Calculated density and lattice parameter a (method SevenNet-0, code SevenNet) are tabulated for 11 crystals with the rock-salt structure. The mean atomic mass follows directly from the composition and is not a calculated quantity.

| crystal | density (g/cm³) | a (Å) | mean atomic mass (u) |
|---|---|---|---|
| InAs | 6.62 | 5.75 | 95 |
| TbAs | 7.73 | 5.86 | 117 |
| AgCl | 5.37 | 5.62 | 72 |
| GdN | 9.11 | 5.00 | 86 |
| LuS | 8.83 | 5.38 | 104 |
| PtSi | 11.66 | 5.03 | 112 |
| TaGe | 12.12 | 5.18 | 127 |
| InBi | 8.50 | 6.33 | 162 |
| WN | 15.80 | 4.36 | 99 |
| LiBr | 3.41 | 5.53 | 43 |
| ScSe | 5.01 | 5.48 | 62 |

A larger lattice parameter a mostly goes with a lower density. Compare InBi and LiBr: lattice parameter a 6.33 Å and 5.53 Å, density 8.50 g/cm³ and 3.41 g/cm³. Despite the larger lattice parameter a, InBi has the higher density.

Likewise, TbAs has a larger lattice parameter a than ScSe (5.86 Å vs. 5.48 Å) but the higher density of the two (7.73 g/cm³ vs. 5.01 g/cm³). Of all entries, the lattice parameter a is largest for InBi, at 6.33 Å, and smallest for WN, at 4.36 Å.